Table of elastic constant C44, elastic constant C11 and elastic constant C33 for crystals of space group R3 that contain oxygen

This report covers 15 crystals of space group R3 that contain oxygen. For each of them I calculated the elastic constant C44, elastic constant C11 and elastic constant C33 with MACE-MPA-0 in MACE 0.3.16, and the table gives the values.

| crystal | C44 (GPa) | C11 (GPa) | C33 (GPa) |
|---|---|---|---|
| GaFeSb2O6 | 1.8 | 158.2 | 104.2 |
| Li2BiSbO6 | 2.9 | 176.9 | 87.8 |
| Li2BiAsO6 | 7.9 | 192.9 | 80.2 |
| Zn2Cd2Ge3SnO12 | 11.0 | 246.5 | 96.0 |
| Mn2FeSnO6 | 12.6 | 226.6 | 228.8 |
| ScTi2FeO6 | 38.5 | 254.8 | 192.4 |
| TiAlRuBiO6 | 42.8 | 241.8 | 194.2 |
| LiTa2AgO6 | 57.7 | 208.7 | 197.0 |
| Lu3GaO6 | 70.2 | 280.9 | 207.8 |
| Mn2NiSnO6 | 71.5 | 288.3 | 239.1 |
| YAl2Ga5O12 | 73.4 | 328.9 | 299.5 |
| FeNi2AsO6 | 84.3 | 348.6 | 325.0 |
| Li2TaOsO6 | 89.5 | 214.7 | 200.2 |
| Sc2Al5InO12 | 95.7 | 370.6 | 276.8 |
| VAl3O6 | 102.6 | 393.9 | 354.3 |

On the whole, a higher elastic constant C33 is mostly found in the crystals whose elastic constant C11 is higher. The trend fails for Zn2Cd2Ge3SnO12 and LiTa2AgO6. Zn2Cd2Ge3SnO12 leads in elastic constant C11, 246.5 GPa to 208.7 GPa, and yet its elastic constant C33 of 96.0 GPa is lower than the 197.0 GPa of LiTa2AgO6.

The same kind of exception appears for ScTi2FeO6 and Mn2FeSnO6. With 254.8 GPa, the elastic constant C11 of ScTi2FeO6 is higher than the 226.6 GPa of Mn2FeSnO6, yet the elastic constant C33 of ScTi2FeO6, 192.4 GPa, is lower than that of Mn2FeSnO6, 228.8 GPa. The 4 crystals that contain aluminium have a mean elastic constant C11 of 333.8 GPa, while the others average 236.1 GPa.